Minimum optical phonon frequency and band gap of crystals of space group Pmm2

The table below gives the minimum optical phonon frequency and band gap of 6 crystals of space group Pmm2. All values were obtained from PBEsol calculations carried out in GPAW 26.7.0.

| crystal | min. optical phonon at Γ (cm⁻¹) | band gap (eV) |
|---|---|---|
| Ni2SiGe | 147 | 0.00 |
| Si11Ge | 90 | 0.43 |
| AlGaSbAs | 64 | 0.15 |
| ZnHgTeS | 35 | 0.00 |
| BeCd2HgTe4 | 25 | 0.62 |
| AuAsPI | 25 | 0.00 |

Within this set, the band gap does not vary with the minimum optical phonon frequency in any systematic way.